### Calculated values of mean nearest-neighbour distance and elastic constant C12 for crystals with the half-Heusler structure that contain gold

Listed below are the mean nearest-neighbour distance and elastic constant C12 of 11 crystals with the half-Heusler structure that contain gold, each computed at the PBEsol level with Quantum ESPRESSO.

| crystal | mean nearest-neighbour distance (Å) | C12 (GPa) |
|---|---|---|
| TiGaAu | 2.606 | 113.75 |
| HfGaAu | 2.681 | 111.88 |
| ZrGaAu | 2.695 | 105.74 |
| TiAlAu | 2.613 | 102.86 |
| ZnAlAu | 2.592 | 101.12 |
| ZrAlAu | 2.706 | 97.01 |
| TiInAu | 2.707 | 96.55 |
| HfInAu | 2.767 | 96.15 |
| ScAuGe | 2.681 | 90.27 |
| ScAuSn | 2.778 | 77.43 |
| YAuPb | 2.915 | 59.12 |

When the crystals were compared pairwise, the one with the larger mean nearest-neighbour distance usually had the lower elastic constant C12. An exception was HfGaAu, whose mean nearest-neighbour distance of 2.681 Å exceeded the 2.592 Å of ZnAlAu, while its elastic constant C12 of 111.88 GPa was higher than the 101.12 GPa of ZnAlAu. The mean nearest-neighbour distance ranged from 2.592 Å for ZnAlAu to 2.915 Å for YAuPb. The mean nearest-neighbour distance showed no steady trend down the group, as the series TiAlAu 2.613 Å, TiGaAu 2.606 Å, TiInAu 2.707 Å illustrates.